The table below gives the mean nearest-neighbour distance and density of states near the Fermi level of 8 crystals that contain nitrogen, calculated with r2SCAN+D3(BJ) in VASP.

```
crystal	mean nearest-neighbour distance (Å)	DOS within 0.2 eV of the Fermi level (states/eV per atom)
AlB2PN2 (P3m1)	1.72	0.114
KN3 (I4/mcm)	1.73	1.787
SiSnN2 (P-6m2)	1.95	0.479
W2N3 (P6_3/mmc)	2.05	0.356
NbBrN (Pmn2_1)	2.13	0.420
AlIn4As3N2 (R3m)	2.33	0.132
AlAuIN (R3m)	2.45	0.284
InAuIN (R3m)	2.51	0.242
```

The mean nearest-neighbour distance and the density of states near the Fermi level of these crystals do not follow each other in any clear way. The largest mean nearest-neighbour distance in the table belongs to InAuIN, at 2.51 Å, and the smallest to AlB2PN2, at 1.72 Å. A similar mean nearest-neighbour distance does not mean a similar density of states near the Fermi level. For AlB2PN2 the values are 1.72 Å and 0.114 states/eV per atom, for KN3 they are 1.73 Å and 1.787 states/eV per atom.

Not every crystal in this list is necessarily one that can be made. Calculations like these do not decide that, and some of the crystals exist only on paper.